### Tabulated formation energy, density of states near the Fermi level, mean nearest-neighbour distance and density for crystals that contain aluminium

The following table gives the calculated formation energy, density of states near the Fermi level, mean nearest-neighbour distance and density of 15 crystals that contain aluminium. The calculations were carried out with PBE in CP2K. Compared with measurement, PBE usually yields slightly larger volumes and therefore slightly lower densities.

```
crystal,formation energy (eV/atom),DOS within 0.2 eV of the Fermi level (states/eV per atom),mean nearest-neighbour distance (Å),density (g/cm³)
Al4Cd (R-3m),0.066,0.426,2.857,4.056
Ti2AlN (P6_3/mmc),-1.224,0.468,2.272,4.288
AlGa (CsCl type),0.083,0.426,2.858,4.467
NbAl6Mo (P-6m2),-0.183,0.624,2.777,4.638
Al2In3Sb4P (R3m),-0.144,0.046,2.710,4.735
TaNbAl6 (P4/mmm),-0.383,0.135,2.726,5.655
Al4CoNi3 (R3),-0.568,0.657,2.406,5.788
TaAl3 (Cu3Au type),-0.145,0.548,2.826,6.816
AlNiCu2 (P2/m),-0.243,0.448,2.525,7.191
Al3Ir (P-6m2),-0.280,0.421,2.642,7.334
TiAl2Ru3 (P4/mmm),-0.701,0.668,2.620,8.053
TiAl2Ni2W (Imm2),-0.363,0.985,2.539,8.264
AlWN2 (P-3m1),-0.668,0.240,2.067,10.642
ZnAlRe2Mo2 (Cm),-0.031,0.568,2.642,12.059
AlPd2Ir2As (P4mm),-0.285,0.571,2.460,12.098
```

At one end of the range lies AlGa, with a formation energy of 0.083 eV/atom, and at the other end lies Ti2AlN, with a formation energy of −1.224 eV/atom. As a rule, though not without exceptions, the crystals with the higher formation energies are also those with the larger mean nearest-neighbour distances. The tendency does not hold for AlNiCu2 and TaNbAl6. Here AlNiCu2 has the higher formation energy (−0.243 eV/atom, against −0.383 eV/atom for TaNbAl6), but its mean nearest-neighbour distance, 2.525 Å, is smaller than the 2.726 Å found for TaNbAl6. A further exception is provided by ZnAlRe2Mo2 and NbAl6Mo. The higher formation energy is found for ZnAlRe2Mo2 (−0.031 eV/atom against −0.183 eV/atom), yet its mean nearest-neighbour distance of 2.642 Å is smaller than the 2.777 Å obtained for NbAl6Mo. The 3 crystals that contain titanium have a mean formation energy of −0.763 eV/atom, while the mean for the remaining crystals is −0.232 eV/atom.